# Table of formation energy and mean nearest-neighbour distance for crystals of three elements

This entry holds the formation energy and mean nearest-neighbour distance of 13 crystals of three elements, as calculated with r2SCAN+D3(BJ) in VASP.

```
crystal           formation energy (eV/atom)  mean nearest-neighbour distance (Å)
NbGaF8 (Cmmm)                         -3.060                               1.8558
Zr2Hf3S10 (C2/m)                      -1.884                               2.5396
ZnSiO3 (R3m)                          -1.863                               1.8377
WSeS (C2/m)                           -0.797                               2.4439
In2SeS (R3m)                          -0.699                               2.5829
Ga3InSe4 (Cm)                         -0.657                               2.4735
Si2TeS3 (Cm)                          -0.598                               2.1953
B2PN (Pmc2_1)                         -0.469                               1.6926
Pt2Se3S (P2/m)                        -0.455                               2.4594
NbWTe4 (Cm)                           -0.302                               2.7330
ReSeS (P-6m2)                         -0.258                               2.4490
ReTeS (R3m)                           -0.083                               2.4939
Ge2PbC3 (P3m1)                         0.908                               1.9032
```

Mean nearest-neighbour distance and formation energy do not appear to be connected in any clear way here. Ge2PbC3 has the highest formation energy here, at 0.908 eV/atom, and NbGaF8 the lowest, at -3.060 eV/atom.